I computed the maximum gap near the Fermi level and outward shift of the neighbours for 9 point defects in crystals that contain iodine with r2SCAN, using the unnamed plane-wave code, and collect the results in the following table.

```
crystal    crystal structure                                      defect  max. gap near the Fermi level (eV)  mean outward shift of neighbours (Å)
LaSc2S4I              P4/mmm                 S vacancy, cell of 31 atoms                                 1.5                                 0.199
AgBiAsI                  R3m          I-on-Bi antisite, cell of 28 atoms                                 0.4                                 0.323
Cs2SnI5Br               I4mm          I-on-Sn antisite, cell of 36 atoms                                 0.8                                 0.151
CsGeI3                   R3m                Cs vacancy, cell of 44 atoms                                 1.3                                 0.090
NaI                rock salt                 I vacancy, cell of 31 atoms                                 3.1                                -0.073
LaBi2IO4              P4/mmm          I-on-Bi antisite, cell of 32 atoms                                 2.1                                 0.069
CsIO3                    R3m                 O vacancy, cell of 34 atoms                                 2.2                                -0.158
TlGeI3                  Cmcm   I vacancy (site 2 of 2), cell of 29 atoms                                 1.7                                 0.174
RbAuIBr2                 P-1  Br vacancy (4-fold site), cell of 29 atoms                                 1.5                                 0.231
```

Crystals with a larger maximum gap near the Fermi level mostly have a smaller outward shift of the neighbours. The tendency does not hold for the Br vacancy in RbAuIBr2 and the I-on-Sn antisite in Cs2SnI5Br: although the maximum gap near the Fermi level of the Br vacancy in RbAuIBr2 (1.5 eV) is larger than that of the I-on-Sn antisite in Cs2SnI5Br (0.8 eV), the outward shift of the neighbours of the Br vacancy in RbAuIBr2 (0.231 Å) is larger than that of the I-on-Sn antisite in Cs2SnI5Br (0.151 Å).